## Crystals of space group Imm2: volume per atom and density

What follows are the calculated volume per atom and density of 10 crystals of space group Imm2. The method was PET-OMat-S, and the program was UPET. The mean atomic mass needs no simulation. Each formula determines it.

| crystal | volume per atom (Å³) | density (g/cm³) | mean atomic mass (u) |
|---|---|---|---|
| CoAgIr | 14.79 | 13.434 | 119.67 |
| Al2WB2 | 12.70 | 6.783 | 51.88 |
| ReSnTe2S2 | 28.61 | 6.039 | 104.04 |
| In3As2N | 24.28 | 5.793 | 84.72 |
| GeAs2Te3S | 27.63 | 5.473 | 91.05 |
| Ga2BAs3 | 20.07 | 5.171 | 62.50 |
| GaB2N3 | 7.56 | 4.883 | 22.23 |
| Na2LiAg2F5 | 13.46 | 4.485 | 36.37 |
| AlGaTeS2 | 26.62 | 3.599 | 57.69 |
| Si3C | 15.14 | 2.639 | 24.07 |

In most cases, the crystals with the higher mean atomic mass also show the higher density. GeAs2Te3S and Al2WB2 break the pattern. The mean atomic mass of GeAs2Te3S, 91.05 u, is higher than the 51.88 u of Al2WB2. Even so, its density is lower: 5.473 g/cm³ against 6.783 g/cm³. Why is GeAs2Te3S less dense than Al2WB2 despite its heavier atoms? The answer lies in volume. An atom of GeAs2Te3S takes up 27.63 Å³ on average. An atom of Al2WB2 takes up 12.70 Å³, and that difference outweighs the mass. Of all the crystals here, CoAgIr has the highest density, at 13.434 g/cm³. Si3C has the lowest, at 2.639 g/cm³.